# Elemental crystals: volume per atom and density

For 12 elemental crystals the calculated volume per atom and density are given below. The calculations used BLYP and were run in VASP.

```json
[
  {"crystal": "W", "structure": "hcp", "volume per atom (Å³)": 17.22, "density (g/cm³)": 17.73},
  {"crystal": "Au", "structure": "hcp", "volume per atom (Å³)": 19.57, "density (g/cm³)": 16.71},
  {"crystal": "Ir", "structure": "diamond", "volume per atom (Å³)": 22.76, "density (g/cm³)": 14.02},
  {"crystal": "Pb", "structure": "fcc", "volume per atom (Å³)": 34.60, "density (g/cm³)": 9.94},
  {"crystal": "Ag", "structure": "I4_1/amd", "volume per atom (Å³)": 21.35, "density (g/cm³)": 8.39},
  {"crystal": "Yb", "structure": "fcc", "volume per atom (Å³)": 37.31, "density (g/cm³)": 7.70},
  {"crystal": "Sb", "structure": "P6/mmm", "volume per atom (Å³)": 30.56, "density (g/cm³)": 6.62},
  {"crystal": "Zr", "structure": "fcc", "volume per atom (Å³)": 24.06, "density (g/cm³)": 6.30},
  {"crystal": "B", "structure": "fcc", "volume per atom (Å³)": 6.07, "density (g/cm³)": 2.96},
  {"crystal": "Si", "structure": "I4_1/amd", "volume per atom (Å³)": 16.65, "density (g/cm³)": 2.80},
  {"crystal": "Al", "structure": "C2/c", "volume per atom (Å³)": 18.80, "density (g/cm³)": 2.38},
  {"crystal": "Rb", "structure": "I4/mmm", "volume per atom (Å³)": 95.35, "density (g/cm³)": 1.49}
]
```

There is no clear link between volume per atom and density in this set. Density is simply mass per atom over volume per atom. In practical units, with u for the mass and Å³ for the volume, the quotient times 1.6605 is the density in g/cm³. The highest density in the table belongs to W (17.73 g/cm³), the lowest to Rb (1.49 g/cm³).